The following 9 crystals of space group R-3m that contain germanium were calculated with r2SCAN. The program was the unnamed code. The table shows their Poisson's ratio, elastic constant C44 and shear modulus. One column differs in kind. The mean atomic mass follows from the formula and is not a calculated result.

```
crystal,Poisson's ratio,C44 (GPa),mean atomic mass (u),shear modulus (GPa)
Ge2SeS3,0.25,30.37,53.40,35
GePb4Te5,0.23,44.43,153.94,29
SiGe,0.20,56.63,50.36,63
Mn4GeTe5,0.26,35.53,93.04,32
TiTaGe2,0.31,99.94,93.52,60
SiGe4,0.19,53.01,63.72,59
Pt4GeTe5,0.32,70.85,149.09,44
Cu4GeTe5,0.31,39.27,96.48,31
GeSn4Te5,0.21,49.96,118.55,33
```

- A trend is visible. Crystals with a higher shear modulus mostly show a higher elastic constant C44.
- Compare Ge2SeS3 and GePb4Te5. The shear modulus of Ge2SeS3 is higher, at 35 GPa against 29 GPa. Yet its elastic constant C44 is lower: 30.37 GPa against 44.43 GPa.
- In shear modulus, TiTaGe2 and SiGe4 are nearly alike, at 60 GPa and 59 GPa. In elastic constant C44 they differ clearly, at 99.94 GPa and 53.01 GPa.